We calculate the mean nearest-neighbour distance and density of 19 crystals of space group Amm2 with PBE in CP2K, and the table below gives the results. The column of mean atomic masses needs no calculation, since the formula fixes it.

<table>
<tr><th>crystal</th><th>mean nearest-neighbour distance (Å)</th><th>mean atomic mass (u)</th><th>density (g/cm³)</th></tr>
<tr><td>Na3TaNb2O9</td><td>2.0419</td><td>39</td><td>5.09</td></tr>
<tr><td>Al3InP4</td><td>2.4039</td><td>40</td><td>2.99</td></tr>
<tr><td>WMoO6</td><td>1.7894</td><td>47</td><td>5.41</td></tr>
<tr><td>MgTa2O6</td><td>1.8695</td><td>54</td><td>5.10</td></tr>
<tr><td>Ca2CuGe</td><td>2.7373</td><td>54</td><td>3.53</td></tr>
<tr><td>Zr2InTlO6</td><td>2.0632</td><td>60</td><td>4.71</td></tr>
<tr><td>ZrHfS3O</td><td>2.3268</td><td>64</td><td>5.35</td></tr>
<tr><td>GaIn3P4</td><td>2.4911</td><td>67</td><td>4.44</td></tr>
<tr><td>KHf2BiO6</td><td>2.1401</td><td>70</td><td>8.20</td></tr>
<tr><td>La2Ni4SiGe3</td><td>2.5290</td><td>76</td><td>7.17</td></tr>
<tr><td>Li6SbPTe8</td><td>2.7473</td><td>76</td><td>4.34</td></tr>
<tr><td>GaIn3As2P2</td><td>2.5405</td><td>78</td><td>4.85</td></tr>
<tr><td>Ge7Sn</td><td>2.5236</td><td>78</td><td>5.08</td></tr>
<tr><td>NbPb2BiO6</td><td>2.0784</td><td>81</td><td>7.34</td></tr>
<tr><td>W2Si3Ge</td><td>2.6231</td><td>87</td><td>10.31</td></tr>
<tr><td>Ta3Nb3Al4</td><td>2.6043</td><td>93</td><td>9.00</td></tr>
<tr><td>WSiGe</td><td>2.6376</td><td>95</td><td>10.77</td></tr>
<tr><td>KHf2InSe6</td><td>2.7080</td><td>98</td><td>5.60</td></tr>
<tr><td>BaSrPb2</td><td>3.3871</td><td>160</td><td>6.53</td></tr>
</table>

The mean nearest-neighbour distance ranges from 1.7894 Å for WMoO6 to 3.3871 Å for BaSrPb2. Crystals with a higher mean atomic mass mostly have a larger mean nearest-neighbour distance as well. NbPb2BiO6 and Ca2CuGe go against this tendency: NbPb2BiO6 has the higher mean atomic mass (81 u against 54 u), yet its mean nearest-neighbour distance is smaller, 2.0784 Å against 2.7373 Å.